For 12 crystals of space group P3m1, the following table gives the Poisson's ratio, Debye temperature and shear modulus as calculated with SevenNet-l3i5 in SevenNet 0.13.0.

```
crystal      Poisson's ratio  elastic Debye temperature (K)  shear modulus (GPa)
Hf3Nb3Al2C4             0.29                          421.2                   84
Al2GaB3N6               0.36                          677.9                   67
NbCrC                   0.39                          391.5                   51
Zn5CoO6                 0.37                          375.2                   36
Hf3CrMo2N6              0.31                          460.2                  103
LiBSe2                  0.38                          230.2                   13
GaB2As3                 0.29                          360.6                   41
InAu2Pd                 0.41                          143.7                   17
GaIn3N4                 0.32                          394.6                   55
La2LuYO6                0.41                          252.1                   24
Co2RhRu                 0.35                          395.1                   80
Hg4TeSe3                0.37                          125.8                   11
```

On the whole, the Debye temperature rises with the shear modulus, with some exceptions. An exception is Hf3Nb3Al2C4: its shear modulus of 84 GPa is higher than that of Al2GaB3N6 (67 GPa), while its Debye temperature of 421.2 K is lower than that of Al2GaB3N6 (677.9 K).

The Debye temperature ranges from 125.8 K for Hg4TeSe3 to 677.9 K for Al2GaB3N6. Of the crystals in the table, 3 contain nitrogen. Their mean Debye temperature is 510.9 K, that of the others 299.5 K. These results say nothing about whether each crystal can actually be synthesised. Some exist only as computed structures.